Below are 19 crystals of space group Pmn2_1 with their longitudinal speed of sound, minimum optical phonon frequency and maximum zone-centre phonon frequency without LO shift, all computed at the PET-MAD-S 1.6 level using UPET 0.3.1.

| crystal | longitudinal speed of sound (km/s) | min. optical phonon at Γ (cm⁻¹) | max. phonon at Γ, no LO shift (cm⁻¹) |
|---|---|---|---|
| Sr2Ca2SiGe | 4.63 | 76.13 | 237.84 |
| Li3BiO4 | 4.59 | 70.72 | 643.57 |
| CuAgPdSn | 3.69 | 49.57 | 182.24 |
| InCuSe2 | 3.79 | 42.04 | 233.22 |
| ZrPtGe2 | 3.95 | 48.26 | 241.79 |
| GaBSbN | 5.93 | 98.95 | 887.40 |
| MoTeSe | 4.93 | 106.88 | 260.36 |
| Li2AlCuN2 | 7.55 | 36.17 | 778.45 |
| ZrTiSn2 | 4.74 | 60.74 | 231.99 |
| CuAg2Sn | 3.56 | 67.42 | 170.45 |
| IrAsS | 5.32 | 112.46 | 361.63 |
| NbMoO4 | 7.48 | 102.30 | 686.10 |
| In2TeS | 2.95 | 33.18 | 303.72 |
| TiNbO4 | 8.12 | 104.39 | 684.15 |
| CdPbSe2 | 2.17 | 29.06 | 181.33 |
| OsSbP | 5.42 | 101.76 | 430.76 |
| ZnAg2SnS4 | 4.01 | 27.47 | 336.90 |
| IrBiS | 4.41 | 83.59 | 329.45 |
| IrSbS | 4.86 | 98.85 | 335.83 |

- Looking across the table, maximum zone-centre phonon frequency without LO shift and longitudinal speed of sound mostly move together, a higher maximum zone-centre phonon frequency without LO shift usually meaning a higher longitudinal speed of sound.
- Despite a maximum zone-centre phonon frequency without LO shift of 303.72 cm⁻¹, higher than the 231.99 cm⁻¹ of ZrTiSn2, In2TeS has a longitudinal speed of sound of 2.95 km/s, which is lower than the 4.74 km/s of ZrTiSn2.
- A further case is Li3BiO4 against MoTeSe. With 643.57 cm⁻¹, Li3BiO4 has the higher maximum zone-centre phonon frequency without LO shift (against 260.36 cm⁻¹), but its longitudinal speed of sound is lower, at 4.59 km/s compared with 4.93 km/s.